**Calculated elastic constant C33 and lattice parameter c of crystals of space group P-6 that contain nitrogen**

For 6 crystals of space group P-6 that contain nitrogen, the elastic constant C33 and lattice parameter c were calculated with PBE using the unnamed plane-wave code, and the results are gathered in the following table.

```
crystal   C33 (GPa)  c (Å)
Ge3Sn3N8        269  3.280
Zr3Sn3N8        229  3.500
Ti3Si3N8        359  3.052
Hf3Si3N8        310  3.167
Zr3Si3N8        291  3.171
Hf3Ge3N8        266  3.282
```

Without exception, the order of the crystals by elastic constant C33 is the reverse of their order by lattice parameter c. The highest elastic constant C33 in the table is found for Ti3Si3N8, namely 359 GPa, and the lowest for Zr3Sn3N8, namely 229 GPa.